## Formation energy, density and mean nearest-neighbour distance for a set of crystals that contain titanium

For 13 crystals that contain titanium, the formation energy, density and mean nearest-neighbour distance were calculated with PET-OMat-S. The calculations were run in UPET, and the results are collected in the table below. Unlike the other columns, the mean atomic mass comes from the formula alone.

| crystal | formation energy (eV/atom) | density (g/cm³) | mean atomic mass (u) | mean nearest-neighbour distance (Å) |
|---|---|---|---|---|
| LiTiPbH6 (P4_2/mmc) | 0.121 | 4.2 | 29.8 | 1.914 |
| Ti3AlN (Pm-3m) | -0.981 | 4.4 | 36.9 | 2.236 |
| Ti2MoN3 (Immm) | -1.262 | 6.6 | 39.0 | 2.109 |
| TiVMoN3 (P3m1) | -1.003 | 6.9 | 39.5 | 2.096 |
| TiNbC2 (P-6m2) | -0.150 | 6.0 | 41.2 | 2.246 |
| ZrTiN2 (C2) | -1.748 | 6.3 | 41.8 | 2.165 |
| ZrTiSi4 (Amm2) | -0.594 | 4.5 | 41.9 | 2.547 |
| TiNb2CN2 (P-6m2) | -0.961 | 6.9 | 45.6 | 2.215 |
| TiVGe (P4/nmm) | -0.568 | 6.2 | 57.1 | 2.589 |
| Ti2CuRu (P4mm) | -0.201 | 7.4 | 65.1 | 2.595 |
| TiTlCuN2 (P-4m2) | -0.322 | 6.8 | 68.8 | 2.201 |
| TiPd (P4/nmm) | -0.527 | 8.0 | 77.1 | 2.627 |
| TiPtRuSi2 (I-4m2) | -0.626 | 8.7 | 80.0 | 2.464 |

The table shows a tendency for the mean nearest-neighbour distance to grow as the mean atomic mass grows. TiTlCuN2 and ZrTiSi4 run against this tendency. TiTlCuN2 has the higher mean atomic mass (68.8 u against 41.9 u), yet its mean nearest-neighbour distance is smaller (2.201 Å against 2.547 Å). ZrTiN2 and Ti3AlN form a second exception. ZrTiN2 has the higher mean atomic mass of the two, at 41.8 u against 36.9 u. Its mean nearest-neighbour distance, however, is smaller than that of Ti3AlN, at 2.165 Å against 2.236 Å. The mean nearest-neighbour distance ranges from 1.914 Å for LiTiPbH6 to 2.627 Å for TiPd.